### Crystals of space group C2/m: band gaps

In this experiment 10 crystals of space group C2/m were calculated with HSE06 in VASP, and their band gaps are set out below. The crystal structures had been relaxed beforehand with r2SCAN. Only the mean atomic mass is not a computed value. It is given by the formula of each crystal.

```
crystal    band gap (eV)  mean atomic mass (u)
Y2Si2O7             6.61                    31
LuYSi2O7            6.56                    39
LaCO                4.44                    56
In4SiO8             2.79                    47
Y2Si2S7             2.47                    42
Mg2TaN3             2.12                    45
Li2ScSbS4           1.89                    39
Y2Si2Se7            1.29                    72
YScN2               1.02                    40
Si7C                0.00                    26
```

No clear relation between the band gap and the mean atomic mass appears in this table. The band gap ranges from 0.00 eV for Si7C to 6.61 eV for Y2Si2O7. Averaged over the 4 crystals that contain oxygen, the band gap is 5.10 eV, against 1.47 eV for the others. Replacing one element by the next member down its group lowers the band gap each time (Y2Si2O7 6.61 eV, Y2Si2S7 2.47 eV, Y2Si2Se7 1.29 eV).